Computed electron affinity, band gap and ionisation energy of selected films with (100) faces

The table lists the electron affinity, band gap and ionisation energy of 9 films with (100) faces, calculated with HSE06@PBE in GPAW 26.7.0. Before these calculations, the structures were relaxed with a different method, PBEsol.

| crystal | crystal structure | film | electron affinity (eV) | band gap (eV) | ionisation energy (eV) |
|---|---|---|---|---|---|
| Na5Br2Cl3(100) | C2/m | 13.6 Å | 1.69 | 5.633 | 7.3 |
| ZrHfO4(100) | I-4m2 | 8.0 Å | 2.05 | 5.923 | 8.0 |
| Mg3Se2S(100) | I-4m2 | 4.1 Å | 2.71 | 4.076 | 6.8 |
| Y10Se2O13(100) | – | 11 Å, Se at the surface | 2.90 | 2.376 | 5.3 |
| Ta2O5(100) | Pmmn | 3.8 Å | 3.11 | 4.827 | 7.9 |
| TaBO4(100) | I4_1/amd | 9.3 Å | 3.58 | 4.910 | 8.5 |
| AlGa2P2N(100) | Imm2 | 3.6 Å | 3.75 | 1.965 | 5.7 |
| Te8Se(100) | C2 | 14.8 Å | 3.99 | 0.903 | 4.9 |
| AlGaS3(100) | C2/m | 7.6 Å | 5.09 | 1.802 | 6.9 |

The band gap of ZrHfO4(100), 5.923 eV, is the largest value in the table, and that of Te8Se(100), 0.903 eV, is the smallest. As a tendency, the band gap decreases as the electron affinity increases, so crystals with a larger electron affinity mostly show a smaller band gap. TaBO4(100) goes against this tendency: its electron affinity is larger than that of Mg3Se2S(100) (3.58 eV against 2.71 eV), yet its band gap is larger (4.910 eV against 4.076 eV). Taking the 3 crystals that contain selenium separately, their mean band gap is 2.452 eV, compared with 4.177 eV for the remaining crystals.